For 9 germanium vacancies in crystals that contain germanium I calculated the outward shift of the neighbours, defect formation energy and maximum shift of a host atom with MACE-MPA-0, using MACE, and collected the results in the table below.

| crystal | crystal structure | defect | mean outward shift of neighbours (Å) | defect formation energy (eV) | max. shift of a host atom (Å) |
|---|---|---|---|---|---|
| Si3Ge5 | P-42m | Ge vacancy (next to 1 Ge and 3 Si), −1% biaxial strain in the (001) plane, cell of 31 atoms | -0.317 | 2.42 | 0.5 |
| Si3Ge2C | P3m1 | Ge vacancy (site 1 of 2), cell of 23 atoms | -0.427 | 0.67 | 0.5 |
| SiGeSn | P3m1 | Ge vacancy (next to 1 Ge and 3 Sn), cell of 23 atoms | -0.350 | 0.93 | 0.4 |
| Ge2Sn5C3 | P3m1 | Ge vacancy (site 1 of 2), cell of 29 atoms | -0.303 | -0.40 | 0.4 |
| SiGe3 | C2/m | Ge vacancy (site 2 of 6), cell of 31 atoms | -0.310 | 1.80 | 0.3 |
| GeC | P3m1 | Ge vacancy (site 4 of 5), cell of 29 atoms | 0.248 | 5.59 | 0.3 |
| SiGe5N8 | R-3m | Ge vacancy (6-fold site), cell of 27 atoms | 0.112 | 6.68 | 0.1 |
| SiGeO4 | Cmmm | Ge vacancy, cell of 23 atoms | 0.070 | 10.10 | 0.1 |
| SiGe3O8 | Immm | Ge vacancy (site 2 of 2), cell of 35 atoms | 0.060 | 10.58 | 0.1 |

Looking down the columns, crystals with a larger outward shift of the neighbours usually show a smaller maximum shift of a host atom. The Ge vacancy in GeC and the Ge vacancy in SiGe3O8 go against the trend. The outward shift of the neighbours is larger for the Ge vacancy in GeC (0.248 Å versus 0.060 Å), but the maximum shift of a host atom of the Ge vacancy in GeC (0.3 Å) is larger than that of the Ge vacancy in SiGe3O8 (0.1 Å).

The defects are neutral, and their energies are for atoms exchanged with the pure elements.